### Crystals of space group P-43m, calculated linear thermal expansion coefficient at 300 K and heat capacity at 300 K

For 11 crystals of space group P-43m, the linear thermal expansion coefficient at 300 K and heat capacity at 300 K were computed at the PET-OMAD-S level in UPET 0.3.1 and are listed here.

| crystal | linear thermal expansion at 300 K (×10⁻⁶/K) | isobaric heat capacity at 300 K (J/(K·mol of atoms)) |
|---|---|---|
| Mg4AgAu3Sb4 | 18.1 | 24.80 |
| Li4ZnCd3As4 | 15.7 | 23.60 |
| Zn4TeO3 | 9.0 | 22.20 |
| In4SbAs3 | 6.5 | 24.02 |
| Ga3AlAs4 | 5.7 | 23.13 |
| In3BP4 | 5.2 | 21.54 |
| Si4Ge3C | 4.5 | 20.59 |
| Zn4SeO3 | 4.5 | 21.60 |
| Ga3BP4 | 4.2 | 20.78 |
| AlIn3As4 | 4.1 | 23.48 |
| Al3BP4 | 3.3 | 19.89 |

There was a general trend in the table for the linear thermal expansion coefficient at 300 K to be larger when the heat capacity at 300 K was higher. The trend did not hold for AlIn3As4 and In3BP4: AlIn3As4 had the higher heat capacity at 300 K (23.48 J/(K·mol of atoms), against 21.54 J/(K·mol of atoms) for In3BP4), but its linear thermal expansion coefficient at 300 K, 4.1 ×10⁻⁶/K, was smaller than that of In3BP4, 5.2 ×10⁻⁶/K. The linear thermal expansion coefficient at 300 K ranged from 3.3 ×10⁻⁶/K for Al3BP4 to 18.1 ×10⁻⁶/K for Mg4AgAu3Sb4. With almost equal heat capacities at 300 K (23.60 J/(K·mol of atoms) and 23.48 J/(K·mol of atoms)), Li4ZnCd3As4 and AlIn3As4 still came out with clearly different linear thermal expansion coefficients at 300 K, 15.7 ×10⁻⁶/K and 4.1 ×10⁻⁶/K.